Computed band gap, Fermi velocity and volume per atom of crystals that contain aluminium

For 7 crystals that contain aluminium we compute the band gap, Fermi velocity and volume per atom with PBEsol in Quantum ESPRESSO. The table gives the values.

| crystal | band gap (eV) | mean Fermi velocity (×10⁵ m/s) | volume per atom (Å³) |
|---|---|---|---|
| MnAlSbS (R3m) | 0.00 | 1.800 | 24.71 |
| Al3Ni (P-6m2) | 0.00 | 5.967 | 14.18 |
| MgAlAg2 (Heusler) | 0.00 | 13.127 | 16.58 |
| AlCoAg2 (P3m1) | 0.00 | 3.752 | 14.59 |
| Al2Rh (antifluorite) | 0.00 | 8.069 | 16.42 |
| TiAlN2 (R-3m) | 0.00 | 5.083 | 8.85 |
| Al2CdPd (Heusler) | 0.00 | 7.080 | 16.09 |

The largest value of the volume per atom belongs to MnAlSbS (24.71 Å³) and the smallest to TiAlN2 (8.85 Å³). For these crystals, knowing the volume per atom tells us little about the Fermi velocity. The volume per atom barely separates MgAlAg2 (16.58 Å³) from Al2Rh (16.42 Å³), while the Fermi velocity does: 13.127 ×10⁵ m/s against 8.069 ×10⁵ m/s.